Maximum shift of a host atom, defect formation energy, outward shift of the neighbours and density of states near the Fermi level of point defects in crystals that contain tungsten

For this exercise I calculated the maximum shift of a host atom, defect formation energy, outward shift of the neighbours and density of states near the Fermi level of 8 point defects in crystals that contain tungsten with LDA, running GPAW 26.7.0, and collected the results in the table below.

| crystal | crystal structure | defect | max. shift of a host atom (Å) | defect formation energy (eV) | mean outward shift of neighbours (Å) | DOS within 0.4 eV of the Fermi level (states/eV per atom) |
|---|---|---|---|---|---|---|
| W2MoSi5Ge | Fmm2 | Ge-on-W antisite, cell of 27 atoms | 0.143 | 4.905 | 0.1 | 0.2 |
| WMoSi3Ge | P4mm | W-on-Si antisite (next to 4 Ge, 4 Mo, 1 Si and 1 W), cell of 24 atoms | 0.032 | 3.730 | 0.0 | 0.3 |
| NbW2MoSi8 | P2/m | W vacancy (site 1 of 2), cell of 23 atoms | 0.057 | 3.701 | 0.0 | 0.3 |
| NbWS4 | – | S vacancy (next to 2 Nb and 1 W), sheet, cell of 35 atoms | 0.090 | 3.086 | 0.0 | 0.5 |
| TaWMo3P5 | P3m1 | Mo vacancy (site 1 of 3), cell of 29 atoms | 0.090 | 2.600 | -0.1 | 0.4 |
| TiAlWC | P-3m1 | W vacancy, cell of 31 atoms | 0.091 | 1.132 | -0.1 | 0.3 |
| WMoB4 | R3m | B vacancy (site 3 of 4), cell of 23 atoms | 0.061 | 0.474 | -0.1 | 0.3 |
| TaNbWC3 | I4mm | Ta-on-Nb antisite, cell of 30 atoms | 0.107 | -0.052 | 0.0 | 0.4 |

No crystal in the table has a maximum shift of a host atom above that of the Ge-on-W antisite in W2MoSi5Ge (0.143 Å) or below that of the W-on-Si antisite in WMoSi3Ge (0.032 Å). The outward shift of the neighbours and maximum shift of a host atom columns show no clear relation to each other.

The defect energies are for neutral defects, with atoms exchanged with the pure elements.